# Table of density of states near the Fermi level, surface energy and work function for films that contain oxygen

For 13 films that contain oxygen the density of states near the Fermi level, surface energy and work function were computed with PBEsol, using the unnamed code, and the results are listed below.

```
crystal           crystal structure    film  DOS within 0.2 eV of the Fermi level (states/eV per atom)  surface energy (J/m²)  work function (eV)
Sc6In2O(111)                  Fm-3m  10.3 Å                                                       1.29                  1.383                3.90
Ti4CO(110)                   I4_1md   9.9 Å                                                       1.08                  2.933                3.33
LiNiSO(11-20)                  P3m1   4.5 Å                                                       0.67                  0.896                5.09
TiO(100)                       C2/m   5.3 Å                                                       0.64                  2.549                2.84
IrO2(110)                    rutile  12.6 Å                                                       0.60                  1.708                6.00
LaTiO3(100)                    Pnma   5.6 Å                                                       0.53                  1.212                2.64
TiAlO3(11-20)                   R3c   9.9 Å                                                       0.40                  1.546                3.81
NaMoO2(11-20)                  R-3m   8.5 Å                                                       0.37                  1.263                2.41
Ca2CuO3(100)                   Immm   4.8 Å                                                       0.33                  1.720                3.50
Cd5HgO6(010)                   C2/m   5.0 Å                                                       0.31                  1.405                4.60
Nb4O5(001)                 P4_2/nmc   7.2 Å                                                       0.28                  2.139                4.09
LiNb2O5(010)                   Pmmn  12.1 Å                                                       0.22                  0.850                3.39
In2AgAuO4(11-20)              P-6m2   6.6 Å                                                       0.07                  0.900                4.72
```

I could not see any consistent connection between the surface energies and the work functions in this set. IrO2(110) has the largest work function, at 6.00 eV, while NaMoO2(11-20) has the smallest, at 2.41 eV.